The table lists the density of states near the Fermi level and Fermi velocity of 7 crystals that contain tantalum, calculated with WC in GPAW. Structural relaxation was done beforehand with LDA, a different method from that of the calculations themselves. The mean atomic mass requires no calculation beyond the formula, so it is not a computed result.

| crystal | structure | DOS within 0.2 eV of the Fermi level (states/eV per atom) | mean Fermi velocity (×10⁵ m/s) | mean atomic mass (u) |
|---|---|---|---|---|
| TaNbC2 | P4/mmm | 0.33 | 8.7 | 74.47 |
| HfTaN2 | P-6m2 | 0.32 | 5.0 | 96.86 |
| TaNbN2 | P-6m2 | 0.19 | 4.7 | 75.47 |
| ZrTaN2 | P-6m2 | 0.35 | 4.6 | 75.05 |
| TiTaN2 | P-6m2 | 0.43 | 3.9 | 64.21 |
| TaMoN2 | P-6m2 | 0.51 | 3.6 | 76.23 |
| TaAl2Ni | I-4m2 | 0.75 | 3.2 | 73.40 |

The Fermi velocity ranges from 3.2 ×10⁵ m/s for TaAl2Ni to 8.7 ×10⁵ m/s for TaNbC2. The density of states near the Fermi level and the Fermi velocity broadly move in opposite directions: where the density of states near the Fermi level is higher, the Fermi velocity is mostly lower. TaNbC2 and TaNbN2 go against this tendency. The density of states near the Fermi level of TaNbC2 is higher (0.33 states/eV per atom against 0.19 states/eV per atom), while its Fermi velocity is higher: 8.7 ×10⁵ m/s against 4.7 ×10⁵ m/s.